The table below lists the Young's modulus and effective electron mass of 14 crystals that contain iodine, all of which were calculated with PBEsol in VASP.

| crystal | structure | Young's modulus (GPa) | electron mass (mₑ) |
|---|---|---|---|
| CaCdAsI | Pmm2 | 11 | 0.21 |
| CaHgAsI | Pmm2 | 12 | 0.27 |
| CsRb3I4 | Pm-3m | 13 | 0.33 |
| CsAg2I3 | Cmcm | 14 | 0.26 |
| Rb4I3Br | Pm-3m | 14 | 0.34 |
| CsRbAg4I6 | Amm2 | 15 | 0.26 |
| TlPbI3 | cubic perovskite | 16 | 0.14 |
| RbPbI3 | cubic perovskite | 18 | 0.15 |
| InAgI2 | I4/mcm | 24 | 0.37 |
| Ag5I2Cl3 | Immm | 28 | 0.20 |
| Li4HI3 | Pm-3m | 39 | 0.50 |
| K2IBrO6 | Cm | 39 | 0.46 |
| Cu4I3Br | P-43m | 41 | 0.14 |
| Li6I3N | P-3m1 | 44 | 0.36 |

Knowing the effective electron mass of a crystal in this table tells us little about its Young's modulus.

Whether each of these crystals can be prepared is not something the calculations can answer, and a number of them exist only on paper.